Calculated values of the maximum gap near the Fermi level and defect formation energy are reported here for 14 point defects in crystals that contain selenium. All calculations used r2SCAN as implemented in GPAW 26.7.0.

\begin{tabular}{lrrrr}
\hline
crystal & crystal structure & defect & max. gap near the Fermi level (eV) & defect formation energy (eV) \\
\hline
ZnHgSe2 & R3m & Hg-on-Zn antisite, cell of 28 atoms & 0.21 & 1.02 \\
Ge2Sn4Te3Se3 & P3m1 & Te vacancy (site 3 of 3), cell of 35 atoms & 0.25 & 2.18 \\
SnPb4Se3S2 & R-3m & O interstitial, cell of 31 atoms & 0.31 & -0.32 \\
Ge2TeSe & Cm & Se-on-Te antisite (site 1 of 3), cell of 36 atoms & 0.42 & -0.30 \\
TiSn3SeS7 & – & Sn vacancy (next to 5 S and 1 Se), sheet, cell of 35 atoms & 0.48 & 3.55 \\
Cd4HgTe3Se2 & Imm2 & Hg-on-Cd antisite (site 2 of 4), cell of 30 atoms & 0.51 & 0.82 \\
Cd4TeSeS2 & Pm & Se-on-Te antisite, cell of 32 atoms & 0.82 & -0.54 \\
Sn4Se3S5 & R3m & S-on-Sn antisite (next to 3 S and 3 Se), cell of 24 atoms & 1.00 & 3.04 \\
Be4TeSe3 & P-43m & Be interstitial, cell of 33 atoms & 1.03 & 4.06 \\
Cd5Se4S & Imm2 & Li interstitial, cell of 31 atoms & 1.07 & -0.31 \\
Zn3Te2Se & P3m1 & Te-on-Se antisite, cell of 24 atoms & 1.31 & 0.42 \\
Zn2TeSe & R3m & Zn vacancy (next to 3 Se and 1 Te), cell of 27 atoms & 1.57 & 2.85 \\
ZnBeSe2 & R3m & H interstitial, cell of 29 atoms & 1.72 & 2.18 \\
Mg8TeSe3S4 & P3m1 & Te interstitial, cell of 49 atoms & 2.26 & 2.01 \\
\hline
\end{tabular}

The maximum gap near the Fermi level ranges from 0.21 eV for the Hg-on-Zn antisite in ZnHgSe2 to 2.26 eV for the Te interstitial in Mg8TeSe3S4. For these crystals, maximum gap near the Fermi level and defect formation energy vary largely independently of one another. For the 4 crystals that contain tin, the maximum gap near the Fermi level averages 0.51 eV. The remaining crystals average 1.09 eV. Defect energies are stated for neutral defects, with atoms exchanged with the pure elements.